For 9 fluorine-doped crystals, the substitution energy and change in volume per atom were calculated at the r2SCAN level using the unnamed code. The results are collected in the following table.

\begin{tabular}{lrrrr}
\hline
crystal & crystal structure & defect & substitution energy (eV) & change in volume (\%) \\
\hline
Mg2ZnCdO4 & P3m1 & F-doped, cell of 32 atoms & -0.136 & 1.75 \\
Ba2CuO3 & Immm & F-doped, cell of 30 atoms & -1.781 & 1.66 \\
CoPtO2 & R-3m & F-doped, cell of 28 atoms & 1.130 & 1.33 \\
NbN & NiAs type & F-doped, cell of 36 atoms & 1.651 & 1.18 \\
CaCuO2 & P4/mmm & F-doped, cell of 32 atoms & -1.367 & 0.91 \\
Zr3O & P6\_322 & F-doped, cell of 24 atoms & 1.856 & 0.81 \\
Ba2NbGaO6 & P4/mmm & F-doped, cell of 40 atoms & -0.922 & 0.35 \\
Ti2C & R-3m & F-doped, cell of 36 atoms & -1.077 & -0.16 \\
Na2BiSbO4 & C2 & F-doped, cell of 32 atoms & -0.469 & -0.37 \\
\hline
\end{tabular}

Within this set, the change in volume per atom does not follow the substitution energy in any clear way. The largest change in volume per atom in the table belongs to F-doped Mg2ZnCdO4, with 1.75 %. The smallest belongs to F-doped Na2BiSbO4, with −0.37 %. Only neutral defects are considered, and the reference for exchanged atoms is the pure elements.